For 19 films with (11-20) faces, the surface energy, mean nearest-neighbour distance, minimum direct gap and ionisation energy were calculated with PBEsol in GPAW and are given below.

```
crystal	crystal structure	film	surface energy (J/m²)	mean nearest-neighbour distance (Å)	minimum direct gap (eV)	ionisation energy (eV)
InBiTe2(11-20)	R-3m	9.0 Å	0.35	2.9999	0.3	4.2
CsLuS2(11-20)	R-3m	7.9 Å	0.53	2.7790	2.4	4.3
AgInTe2(11-20)	P3m1	4.6 Å	0.21	2.6873	1.7	5.4
YCuTe2(11-20)	P3m1	8.6 Å	0.55	2.6359	1.2	4.7
InAgSe2(11-20)	P3m1	8.6 Å	0.18	2.5530	0.8	5.5
Ga3Sb2As(11-20)	P3m1	8.5 Å	0.55	2.5455	0.9	4.7
Al2SbAs(11-20)	P3m1	10.4 Å	0.57	2.4951	1.3	5.1
AlGaSbAs(11-20)	P3m1	8.4 Å	0.50	2.4948	1.2	5.1
LiInS2(11-20)	R3m	5.6 Å	0.48	2.4325	2.3	5.9
Na3LiS4(11-20)	P-6m2	8.6 Å	0.37	2.4094	1.3	4.1
Al2SbP(11-20)	P3m1	4.1 Å	0.55	2.3854	1.8	5.5
GaBSb2(11-20)	R3m	8.0 Å	0.52	2.3445	0.7	4.7
NaBeAs(11-20)	P6_3/mmc	3.8 Å	0.84	2.3125	1.8	4.3
ZnS(11-20)	wurtzite	3.8 Å	0.41	2.2382	3.1	6.3
Ge3Sn2C(11-20)	P3m1	3.9 Å	0.64	2.2370	0.5	4.6
Ga2CS(11-20)	R3m	5.3 Å	1.24	2.0569	0.4	4.9
Si3C(11-20)	P3m1	6.8 Å	0.79	1.9764	0.5	4.7
SiSnC2(11-20)	R3m	10.0 Å	2.02	1.9183	0.7	5.1
BaMgC2O6(11-20)	R-3m	7.5 Å	0.85	1.4957	3.8	6.5
```

- A larger mean nearest-neighbour distance mostly goes with a lower surface energy.
- The trend does not hold for Al2SbAs(11-20) compared with ZnS(11-20). With a mean nearest-neighbour distance of 2.4951 Å against 2.2382 Å, Al2SbAs(11-20) still has the higher surface energy, 0.57 J/m² against 0.41 J/m².
- Likewise, YCuTe2(11-20) has a larger mean nearest-neighbour distance than Na3LiS4(11-20) (2.6359 Å vs. 2.4094 Å) but the higher surface energy of the two (0.55 J/m² vs. 0.37 J/m²).
- Averaged over the 5 crystals that contain carbon, the surface energy is 1.11 J/m², against 0.47 J/m² for the rest.